We report the change in volume per atom and distance to the site's neighbours of 11 point defects in crystals that contain lead, calculated at the PET-OMat-S level with UPET.

| crystal | crystal structure | defect | change in volume (%) | mean distance to neighbours (Å) |
|---|---|---|---|---|
| In4PbTe3 | I4/mcm | 16.7% Br | 0.957 | 3.5687 |
| MgAu2Sn2Pb | R3m | In-doped, cell of 24 atoms | -1.141 | 3.2262 |
| SnPb3S4 | P4/mmm | 25% I | 12.599 | 3.2030 |
| SiSn2Pb | Pmm2 | 6.25% In | -0.189 | 2.8707 |
| SnPb4S5 | Immm | 25% Li | -7.973 | 2.8380 |
| PbO2 | Pnma | 12.5% S | 18.042 | 2.7736 |
| CdPbTeSe | R3m | 14.3% Al | -0.968 | 2.7654 |
| Si5Ge6Pb | P3m1 | 20% Ga | 1.622 | 2.5105 |
| Si14GePb | P-42m | Al-doped, cell of 32 atoms | 0.945 | 2.4505 |
| Fe2PbAs2H2O10 | C2/m | 16.7% Pt | 0.651 | 2.0402 |
| Li2Ta2PbO7 | I4/mmm | Zn-doped, cell of 24 atoms | 1.011 | 2.0395 |

We see no systematic dependence of change in volume per atom on distance to the site's neighbours here. The 3 crystals that contain oxygen have a mean distance to the site's neighbours of 2.2844 Å, the others 2.9291 Å.